## Calculated defect formation energy, maximum shift of a host atom, maximum gap near the Fermi level and outward shift of the neighbours across point defects in crystals that contain silicon

Listed below are 12 point defects in crystals that contain silicon, each with its defect formation energy, maximum shift of a host atom, maximum gap near the Fermi level and outward shift of the neighbours as calculated with r2SCAN in VASP 6.6.1.

| crystal | crystal structure | defect | defect formation energy (eV) | max. shift of a host atom (Å) | max. gap near the Fermi level (eV) | mean outward shift of neighbours (Å) |
|---|---|---|---|---|---|---|
| SiGeSn2O8 | I-4 | O vacancy (next to 1 Ge), cell of 23 atoms | 3.81 | 0.27 | 1.8 | −0.271 |
| SiC | zinc blende | C-on-Si antisite, cell of 54 atoms | 4.69 | 0.18 | 1.7 | −0.183 |
| Si7SnC8 | Pm | C-on-Si antisite (site 5 of 7), cell of 32 atoms | 4.64 | 0.19 | 1.6 | −0.164 |
| Si3Sn | Cmcm | Si-on-Sn antisite, cell of 32 atoms | 0.30 | 0.17 | 0.5 | −0.161 |
| SiGe3 | C2/m | Si-on-Ge antisite (next to 2 Ge and 2 Si), cell of 32 atoms | 0.03 | 0.04 | 0.6 | −0.038 |
| SiGe | C2/m | Ge-on-Si antisite (site 3 of 3), cell of 36 atoms | 0.02 | 0.04 | 0.7 | 0.038 |
| Si5GeN8 | Pm | Ge-on-Si antisite (site 4 of 5), cell of 28 atoms | 2.67 | 0.09 | 4.5 | 0.078 |
| Al2SiO5 | P-1 | Al-on-Si antisite (site 1 of 2), cell of 32 atoms | 2.46 | 0.13 | 6.5 | 0.107 |
| Mg4SiGeO8 | P3m1 | Mg vacancy (site 1 of 2), cell of 27 atoms | 9.22 | 0.17 | 4.3 | 0.132 |
| Mg2SiGeO6 | Cm | Mg vacancy (6-fold site), cell of 29 atoms | 5.84 | 1.45 | 1.2 | 0.185 |
| TiSiO4 | C2/m | O vacancy (next to 3 Si), cell of 35 atoms | 3.63 | 1.12 | 3.1 | 0.226 |
| GeSiC2 | P-4m2 | Ge-on-C antisite (next to 2 Ge and 2 Si), cell of 32 atoms | 4.14 | 0.25 | 0.4 | 0.240 |

Between the Ge-on-Si antisite in SiGe and the Mg vacancy in Mg4SiGeO8 lies the full spread in defect formation energy, from 0.02 eV to 9.22 eV. A larger maximum shift of a host atom is, for the most part, accompanied by a higher defect formation energy. For the O vacancy in TiSiO4, the maximum shift of a host atom of 1.12 Å exceeds the 0.17 Å of the Mg vacancy in Mg4SiGeO8, yet its defect formation energy is lower, 3.63 eV against 9.22 eV, contrary to the trend. On average, the defect formation energy is 4.99 eV for the 5 crystals that contain oxygen, against 2.36 eV for the rest.